The table below collects the net spin moment per atom and mean nearest-neighbour distance for 10 crystals that contain manganese, computed with PBEsol in VASP 6.6.1. As for the mean atomic mass, that's read straight off the formula rather than computed.

```
crystal       structure  net moment per atom (μB)  mean atomic mass (u)  mean nearest-neighbour distance (Å)
Cs2MnSe2           Ibam                       1.0                 95.74                               2.9619
BaMnSbP          I4/mmm                       0.0                 86.25                               2.7817
MnZnTe2              Cm                       0.0                 93.88                               2.6314
Nb3MnSe6         P6_322                       0.4                 80.75                               2.5507
MnCoNiPt           P4mm                       1.6                 91.91                               2.5074
MnCdPI               Cm                       0.0                 81.31                               2.5013
Mn6Ga2Fe6AsP      I-42m                       1.5                 56.88                               2.4934
MnFe2Ni7Pd2        P4mm                       1.2                 65.86                               2.4881
Mn2Ni9Pt         P4/mmm                       1.0                 69.43                               2.4834
TiMnN2         P6_3/mmc                       0.6                 32.70                               2.0339
```

Of all the crystals here, Cs2MnSe2 gives the largest mean nearest-neighbour distance, 2.9619 Å, and TiMnN2 the smallest mean nearest-neighbour distance, 2.0339 Å. Broadly, crystals with a higher mean atomic mass also have a larger mean nearest-neighbour distance, though not every pair follows this. One exception is Mn2Ni9Pt against Mn6Ga2Fe6AsP: Mn2Ni9Pt has the higher mean atomic mass (69.43 u against 56.88 u), yet its mean nearest-neighbour distance is smaller, 2.4834 Å against 2.4934 Å.